### Calculated surface energy and mean nearest-neighbour distance of films with (11-20) faces

The surface energy and mean nearest-neighbour distance of 11 films with (11-20) faces were computed at the PET-MAD-S 1.6 level with UPET. The table below gives the results.

| crystal | crystal structure | film | surface energy (J/m²) | mean nearest-neighbour distance (Å) |
|---|---|---|---|---|
| Al2O3(11-20) | R3m | 9.0 Å | 1.706 | 1.79 |
| CoPtO2(11-20) | R-3m | 4.3 Å | 2.191 | 1.88 |
| ScNbC2(11-20) | R-3m | 6.4 Å | 2.939 | 2.09 |
| ZnSiP2(11-20) | R3m | 5.7 Å | 0.805 | 2.22 |
| In2AsN(11-20) | P3m1 | 7.7 Å | 0.310 | 2.23 |
| CoSi2(11-20) | CdI2 type | 7.0 Å | 1.448 | 2.25 |
| Ga2InAs3(11-20) | P3m1 | 8.2 Å | 0.582 | 2.47 |
| AlGa4Sb5(11-20) | R3m | 8.7 Å | 0.588 | 2.64 |
| Cd2SeS(11-20) | R-3m | 5.9 Å | 0.783 | 2.71 |
| SnPbTeSe(11-20) | R3m | 6.6 Å | 0.436 | 2.82 |
| InAg(11-20) | WC type | 7.9 Å | 0.541 | 2.84 |

Of all entries, InAg(11-20) gave the largest mean nearest-neighbour distance (2.84 Å) and Al2O3(11-20) the smallest (1.79 Å). Where the mean nearest-neighbour distance was larger, the surface energy was usually lower. Cd2SeS(11-20) and In2AsN(11-20) went against this tendency. Cd2SeS(11-20) had the larger mean nearest-neighbour distance (2.71 Å against 2.23 Å), yet its surface energy (0.783 J/m²) was higher than that of In2AsN(11-20) (0.310 J/m²). For In2AsN(11-20) the mean nearest-neighbour distance was 2.23 Å and the surface energy 0.310 J/m². For CoSi2(11-20) the mean nearest-neighbour distance was close, at 2.25 Å, but the surface energy was 1.448 J/m².